Below are calculated values for 11 crystals of space group R-3 that contain oxygen. The table gives the band gaps, computed with AM05 in SIESTA 5.4.2. Relaxation of the structures was done earlier, with PBEsol. The mean atomic mass comes from the formula, not from the calculations.

| crystal | mean atomic mass (u) | band gap (eV) |
|---|---|---|
| VAl3O6 | 23 | 0.0 |
| MnCoO3 | 32 | 0.0 |
| CdSnO3 | 56 | 1.1 |
| InAgGe2O6 | 46 | 1.1 |
| MnGeO3 | 35 | 1.1 |
| TiMnO3 | 30 | 1.2 |
| ZrMnO3 | 39 | 1.9 |
| Li2TaNbO6 | 38 | 2.7 |
| Ba2Zr2Ti3O12 | 42 | 3.0 |
| CaSnO3 | 41 | 3.1 |
| Al3GaO6 | 25 | 4.8 |

In this table, the mean atomic mass and the band gap show no clear relation. Calculated with AM05, band gaps tend to fall below measured values.